Computed mean nearest-neighbour distance, maximum zone-centre phonon frequency without LO shift and minimum optical phonon frequency for a set of crystals of space group P-3m1

This table contains 8 crystals of space group P-3m1. For each, the mean nearest-neighbour distance, maximum zone-centre phonon frequency without LO shift and minimum optical phonon frequency were calculated with r2SCAN in VASP 6.6.1.

| crystal | mean nearest-neighbour distance (Å) | max. phonon at Γ, no LO shift (cm⁻¹) | min. optical phonon at Γ (cm⁻¹) |
|---|---|---|---|
| YbMg2Sb2 | 2.92 | 245.8 | 82.07 |
| InAg3 | 2.90 | 159.4 | 45.22 |
| AlAuTe2 | 2.88 | 235.7 | 48.10 |
| AlAuS2 | 2.52 | 397.5 | −92.00 |
| Cu3Pt2 | 2.47 | 252.4 | 95.91 |
| Rh3Si2 | 2.41 | 366.8 | 176.05 |
| Lu2O3 | 2.23 | 540.8 | 98.99 |
| Mg2SiO4 | 1.77 | 986.0 | 155.37 |

Across the table, the mean nearest-neighbour distance mostly decreases as the maximum zone-centre phonon frequency without LO shift increases. The tendency does not hold for YbMg2Sb2 compared with InAg3. Although the maximum zone-centre phonon frequency without LO shift of YbMg2Sb2 is higher, at 245.8 cm⁻¹ against 159.4 cm⁻¹, its mean nearest-neighbour distance of 2.92 Å is larger than the 2.90 Å of InAg3. The mean nearest-neighbour distance is largest for YbMg2Sb2, at 2.92 Å, and smallest for Mg2SiO4, at 1.77 Å.

Imaginary phonon frequencies are reported in the table as negative values. Where they occur, the structure is not stable in this form.